The table lists 9 films with (11-20) faces with their band gap, electron affinity and ionisation energy, calculated with revPBE+D3(BJ) in CP2K 2026.2. The geometries come from an earlier relaxation with PBEsol.

```
crystal            crystal structure    film  band gap (eV)  electron affinity (eV)  ionisation energy (eV)
ZnSiN2(11-20)                   P3m1   9.1 Å            1.1                   3.855                   5.005
GaIn3AsN3(11-20)                P3m1   3.6 Å            1.5                   3.822                   5.289
Li2SnN2(11-20)                 P-3m1   4.9 Å            0.5                   3.643                   4.135
MgZnCd2S4(11-20)                P3m1   6.0 Å            2.5                   3.513                   6.029
GaAlAs2(11-20)                   R3m  12.1 Å            1.0                   4.088                   5.070
LaLuCO(11-20)                    R3m   7.1 Å            0.7                   1.653                   2.376
AlGa2In2P5(11-20)                R3m   4.0 Å            2.0                   3.585                   5.596
NaBiS2(11-20)                   R-3m  12.0 Å            1.7                   3.012                   4.673
CdTe(11-20)                 wurtzite   4.6 Å            2.6                   2.831                   5.463
```

Comparing any two crystals, the one with the larger band gap usually has the higher ionisation energy too. NaBiS2(11-20) and GaAlAs2(11-20) go against this tendency: NaBiS2(11-20) has the larger band gap (1.7 eV against 1.0 eV), yet its ionisation energy, 4.673 eV, is lower than that of GaAlAs2(11-20), 5.070 eV. The highest ionisation energy belongs to MgZnCd2S4(11-20), at 6.029 eV. The lowest belongs to LaLuCO(11-20), at 2.376 eV.